For 10 point defects in crystals that contain tellurium, the change in volume per atom and maximum gap near the Fermi level were calculated with r2SCAN+rVV10, using the unnamed code, and are listed below.

| crystal | crystal structure | defect | change in volume (%) | max. gap near the Fermi level (eV) |
|---|---|---|---|---|
| ZnTe | zinc blende | 6.25% Al | 1.30 | 1.76 |
| Mg2ZnCd2HgTe6 | C2 | 16.7% In | 0.97 | 1.21 |
| GaCd2AgTe4 | I-42m | In-doped, cell of 32 atoms | 1.27 | 0.92 |
| Bi4Sb2Te9 | C2/m | Sc-doped, cell of 30 atoms | −0.51 | 0.87 |
| GeBi2Te4 | R-3m | S-doped, cell of 28 atoms | −1.39 | 0.85 |
| WMo3Te8 | P-6m2 | Se-doped, cell of 36 atoms | −0.75 | 0.83 |
| ZnAg2GeTe4 | I-4 | Si-doped, cell of 32 atoms | −0.52 | 0.53 |
| Bi3SbTe6 | R3m | Ge-doped, cell of 40 atoms | −1.73 | 0.52 |
| Ag2HgGeTe3S | Cm | Se-doped, cell of 32 atoms | 0.80 | 0.29 |
| ZrPtTeS3 | P3m1 | Sb-doped, cell of 24 atoms | 2.22 | 0.24 |

In the table, the change in volume per atom of Sb-doped ZrPtTeS3 (2.22 %) is the largest, and that of Ge-doped Bi3SbTe6 (−1.73 %) the smallest. In this set, the maximum gap near the Fermi level does not follow the change in volume per atom in any clear way. Splitting the table gives 3 crystals that contain bismuth, with a mean change in volume per atom of −1.21 %. The other crystals average 0.76 %.